Crystals of space group C2 that contain nitrogen, calculated Young's modulus and volume per atom

UPET calculations with PET-OMat-S+D3(BJ) provided the Young's modulus and volume per atom of the 12 crystals of space group C2 that contain nitrogen in the table.

```
crystal     Young's modulus (GPa)  volume per atom (Å³)
In5As3N2                     83.1                 22.44
AlB5As3N3                    80.9                 16.33
YScN2                       321.8                 12.84
Si3Sn3N8                    196.1                 12.18
ScInN2                      277.2                 11.99
Y2Sc3AlN6                   267.5                 11.91
Sc3GaIn2N6                  280.8                 11.47
Sc3Ga2InN6                  283.3                 10.99
YSc3Al2N6                   286.6                 10.97
TaNbN2                      564.2                 10.80
Si3Ge3N8                    320.1                 10.48
ScAlN2                      393.0                  9.82
```

The Young's modulus tends to fall as the volume per atom rises across the table. YScN2 departs from this tendency: its volume per atom is larger than that of Sc3GaIn2N6 (12.84 Å³ against 11.47 Å³), yet its Young's modulus is higher (321.8 GPa against 280.8 GPa). YSc3Al2N6 and TaNbN2 have nearly the same volume per atom (10.97 Å³ and 10.80 Å³) but clearly different values of Young's modulus (286.6 GPa and 564.2 GPa). The volume per atom ranges from 9.82 Å³ for ScAlN2 to 22.44 Å³ for In5As3N2.